## Calculated band gap, electron affinity and ionisation energy for films that contain tellurium

The table lists band gap, electron affinity and ionisation energy for 6 films that contain tellurium. All values were calculated with PBE in GPAW with local orbitals. Before these calculations, all structures had been relaxed with PBEsol.

\begin{tabular}{lrrrrr}
\hline
crystal & crystal structure & film & band gap (eV) & electron affinity (eV) & ionisation energy (eV) \\
\hline
TeO2(100) & P4\_32\_12 & 9.6 Å & 2.63 & 2.6 & 5.187 \\
Cd2TeSe(11-20) & P3m1 & 4.4 Å & 2.43 & 3.2 & 5.609 \\
MgZnHgTe3(100) & Imm2 & 4.5 Å & 1.89 & 3.3 & 5.191 \\
CdPbTe2(11-20) & R-3m & 4.4 Å & 1.10 & 3.7 & 4.768 \\
Pb3TeSe2(010) & P2\_1/m & 8.8 Å & 0.98 & 3.6 & 4.532 \\
GaTlTe2(101) & I4/mcm & 10.5 Å & 0.50 & 4.0 & 4.494 \\
\hline
\end{tabular}

The band gap of TeO2(100) is 2.63 eV, the largest here. The band gap of GaTlTe2(101) is 0.50 eV, the smallest here. A larger band gap mostly goes with a smaller electron affinity in this table. CdPbTe2(11-20) goes against this: its band gap is larger than that of Pb3TeSe2(010) (1.10 eV against 0.98 eV), yet its electron affinity is larger (3.7 eV against 3.6 eV).